Listing of surface energy and mean nearest-neighbour distance for films with (001) faces

The table lists surface energy and mean nearest-neighbour distance for 17 films with (001) faces, calculated with MACE-MPA-0 in MACE.

| crystal | crystal structure | film | surface energy (J/m²) | mean nearest-neighbour distance (Å) |
|---|---|---|---|---|
| MgPb(001) | Pmma | 21.4 Å | 0.369 | 3.22 |
| Zr(001) | fcc | 4.5 Å | 1.265 | 3.08 |
| Tc(001) | fcc | 15.5 Å | 2.593 | 2.67 |
| RhTe2(001) | Pa-3 | 9.6 Å | 0.474 | 2.64 |
| Cu2Sb(001) | P4/nmm | 6.1 Å | 0.350 | 2.62 |
| WMo2Si6(001) | Immm | 9.6 Å | 2.661 | 2.55 |
| CoCu5(001) | P2/m | 12.4 Å | 1.263 | 2.52 |
| Ta4GaSe8(001) | F-43m | 15.5 Å | 0.279 | 2.52 |
| AlCo(001) | P2_13 | 9.2 Å | 2.027 | 2.38 |
| CoNi2Si6(001) | Immm | 5.7 Å | 1.374 | 2.32 |
| Co2SiGe(001) | P2_1 | 13.4 Å | 1.729 | 2.30 |
| Sc5PN4(001) | I4/m | 7.1 Å | 1.020 | 2.23 |
| YSc2N3(001) | Cmcm | 4.7 Å | 0.924 | 2.13 |
| SnO2(001) | Pa-3 | 7.7 Å | 1.393 | 2.03 |
| MgHf2O5(001) | Cmcm | 5.2 Å | 1.674 | 1.95 |
| ScAlO3(001) | Pnma | 4.9 Å | 1.516 | 1.89 |
| MgGeO3(001) | C2/c | 10.2 Å | 1.038 | 1.81 |

The surface energy is highest for WMo2Si6(001), at 2.661 J/m², and lowest for Ta4GaSe8(001), at 0.279 J/m². No clear trend links mean nearest-neighbour distance to surface energy in this table. Of the crystals listed, 3 contain silicon. Their mean surface energy is 1.921 J/m², that of the others 1.156 J/m².